**Results for platinum-doped crystals: distance to the site's neighbours and change in volume per atom**

This entry records distance to the site's neighbours and change in volume per atom of 13 platinum-doped crystals. The values were calculated with r2SCAN, using the unnamed plane-wave code.

| crystal | crystal structure | defect | mean distance to neighbours (Å) | change in volume (%) |
|---|---|---|---|---|
| Ta3Au | Pm-3n | Pt-doped, cell of 32 atoms | 2.89 | -0.342 |
| AlPd | P2_13 | Pt-doped, cell of 32 atoms | 2.79 | 0.036 |
| ThAlRh | P-62m | Pt-doped, cell of 27 atoms | 2.79 | 0.381 |
| In2Au | antifluorite | Pt-doped, cell of 24 atoms | 2.77 | -1.722 |
| LaNi2 | cubic Laves | Pt-doped, cell of 24 atoms | 2.65 | 1.601 |
| Co3IrSi4 | R3 | Pt-doped, cell of 32 atoms | 2.61 | 0.330 |
| Co3NiSi4 | R3 | Pt-doped, cell of 32 atoms | 2.59 | 1.988 |
| MnNi3 | Cu3Au type | Pt-doped, cell of 32 atoms | 2.57 | 1.631 |
| Al4CuIr | R-3m | Pt-doped, cell of 24 atoms | 2.55 | 0.305 |
| Ni2Si3 | P6_3/mmc | Pt-doped, cell of 30 atoms | 2.48 | 2.041 |
| InCuSe2 | I-42d | Pt-doped, cell of 32 atoms | 2.47 | -1.843 |
| InAs | zinc blende | Pt-doped, cell of 32 atoms | 2.44 | -1.314 |
| Si3N4 | P31c | Pt-doped, cell of 28 atoms | 2.00 | 2.947 |

No clear relation between change in volume per atom and distance to the site's neighbours was found in this table.